### Values of Debye temperature and minimum optical phonon frequency for a set of crystals of space group I4/mmm that contain arsenic

The table lists Debye temperature and minimum optical phonon frequency for 9 crystals of space group I4/mmm that contain arsenic. I calculated every value with MACE-MPA-0, running MACE 0.3.16.

```
crystal	elastic Debye temperature (K)	min. optical phonon at Γ (cm⁻¹)
K5Sr2As3	196.6	39
BaBe2As2	312.1	86
Cs5Sr2As3	153.8	30
Sr4As2O	279.1	57
La2As	234.9	25
Rb5Sr2As3	163.0	32
TaAs2	385.6	117
Na5Sr2As3	236.7	33
LaFe2As2	306.8	92
```

On the whole, the Debye temperature rises with the minimum optical phonon frequency in this table. Rb5Sr2As3 doesn't follow this. Its minimum optical phonon frequency is higher than that of La2As (32 cm⁻¹ against 25 cm⁻¹), yet its Debye temperature, 163.0 K, is lower than the 234.9 K of La2As. Down the group, the Debye temperature decreases step by step: Na5Sr2As3 236.7 K, K5Sr2As3 196.6 K, Rb5Sr2As3 163.0 K, Cs5Sr2As3 153.8 K. The 5 crystals that contain strontium have a mean Debye temperature of 205.8 K, and the others one of 309.9 K.